Results for point defects in crystals that contain sulfur: outward shift of the neighbours and defect formation energy

For 21 point defects in crystals that contain sulfur, the outward shift of the neighbours and defect formation energy were calculated with MACE-MPA-0+D3(BJ), using MACE. The results are given in the table below.

<table>
<tr><th>crystal</th><th>crystal structure</th><th>defect</th><th>mean outward shift of neighbours (Å)</th><th>defect formation energy (eV)</th></tr>
<tr><td>HfSeS</td><td>P3m1</td><td>Hf vacancy (next to 6 S), cell of 35 atoms</td><td>0.282</td><td>7.415</td></tr>
<tr><td>ZrHfSe3S</td><td>P3m1</td><td>Zr vacancy, cell of 23 atoms</td><td>0.170</td><td>6.558</td></tr>
<tr><td>MgS</td><td>P6_3mc</td><td>Mg vacancy (site 2 of 4), cell of 47 atoms</td><td>0.068</td><td>5.983</td></tr>
<tr><td>WSeS</td><td>P-6m2</td><td>W vacancy (next to 6 S), cell of 23 atoms</td><td>-0.060</td><td>4.437</td></tr>
<tr><td>Mo4Se7S</td><td>P3m1</td><td>Se-on-Mo antisite (site 4 of 4), cell of 36 atoms</td><td>0.086</td><td>4.154</td></tr>
<tr><td>W2SeS3</td><td>P-6m2</td><td>W vacancy (site 2 of 3), cell of 35 atoms</td><td>-0.109</td><td>3.717</td></tr>
<tr><td>Mo4TeSe4S3</td><td>P3m1</td><td>S vacancy (site 1 of 3), cell of 47 atoms</td><td>0.014</td><td>3.349</td></tr>
<tr><td>Mo2TeSe2S</td><td>P3m1</td><td>Se vacancy (site 1 of 2), cell of 23 atoms</td><td>-0.034</td><td>2.945</td></tr>
<tr><td>W2TeSe2S</td><td>P3m1</td><td>Se vacancy (site 1 of 2), cell of 23 atoms</td><td>-0.163</td><td>2.910</td></tr>
<tr><td>MnCd4S5</td><td>R3m</td><td>Cd vacancy (site 1 of 4), cell of 29 atoms</td><td>-0.183</td><td>2.519</td></tr>
<tr><td>BiSI</td><td>Pnma</td><td>I-on-Bi antisite, cell of 24 atoms</td><td>0.186</td><td>2.440</td></tr>
<tr><td>Ga4Se3S</td><td>P3m1</td><td>Ga vacancy (site 4 of 4), cell of 31 atoms</td><td>-0.455</td><td>2.424</td></tr>
<tr><td>Cd3Se2S</td><td>Cm</td><td>Cd vacancy (site 6 of 6), cell of 35 atoms</td><td>-0.205</td><td>2.257</td></tr>
<tr><td>PtSnS4</td><td>P3m1</td><td>S-on-Pt antisite, cell of 24 atoms</td><td>0.043</td><td>2.123</td></tr>
<tr><td>CdS</td><td>zinc blende</td><td>S vacancy, cell of 31 atoms</td><td>-0.368</td><td>1.427</td></tr>
<tr><td>GeSeS</td><td>–</td><td>Se vacancy, sheet, cell of 35 atoms</td><td>0.289</td><td>0.351</td></tr>
<tr><td>Cd5Te2SeS2</td><td>R3m</td><td>Se-on-S antisite (site 1 of 2), cell of 30 atoms</td><td>0.085</td><td>0.105</td></tr>
<tr><td>SrCaTeS</td><td>R3m</td><td>Sr-on-Ca antisite, cell of 28 atoms</td><td>0.068</td><td>-0.001</td></tr>
<tr><td>SnSeS</td><td>P6_3mc</td><td>S-on-Se antisite, +1.6% biaxial strain in the (0001) plane, cell of 24 atoms</td><td>-0.026</td><td>-0.187</td></tr>
<tr><td>W2Mo2Se7S</td><td>Cm</td><td>S-on-Se antisite (site 5 of 7), cell of 24 atoms</td><td>-0.040</td><td>-0.397</td></tr>
<tr><td>ZrHfTi2S8</td><td>P2/m</td><td>Hf-on-Ti antisite (site 1 of 2), cell of 24 atoms</td><td>0.073</td><td>-0.877</td></tr>
</table>

There is no clear connection between the defect formation energy and the outward shift of the neighbours of these crystals. Averaged over the 3 crystals that contain hafnium, the outward shift of the neighbours is 0.175 Å, compared with -0.045 Å for the rest. All defects considered here are neutral. Their energies refer to atoms exchanged with the pure elements.